**Density, band gap and volume per atom of crystals that contain sulfur**

Each row of the table is one of 8 crystals that contain sulfur, and the columns give the density, band gap and volume per atom. These numbers were not measured but calculated, with r2SCAN+SOC in the unnamed plane-wave code.

| crystal | structure | density (g/cm³) | band gap (eV) | volume per atom (Å³) |
|---|---|---|---|---|
| Be4CdSe4S | Imm2 | 4.431 | 2.79 | 18.603 |
| SnS | rock salt | 5.121 | 0.16 | 24.444 |
| Be4HgSe4S | Imm2 | 5.207 | 2.02 | 18.643 |
| Zr2S | P6_3/mmc | 5.809 | 0.00 | 20.439 |
| Zr2S | CdI2 type | 5.841 | 0.00 | 20.326 |
| CdS | rock salt | 5.920 | 0.74 | 20.262 |
| TaInS2 | P-6m2 | 7.155 | 0.00 | 20.881 |
| Lu3Sb2S | P-3m1 | 8.900 | 0.00 | 24.891 |

As a rule, crystals with a larger band gap have a smaller volume per atom, though the rule does not hold in every case. SnS does not follow this pattern. Its band gap of 0.16 eV is larger than the 0.00 eV of Zr2S (CdI2 type), yet its volume per atom, 24.444 Å³, is larger than that of Zr2S (CdI2 type) (20.326 Å³).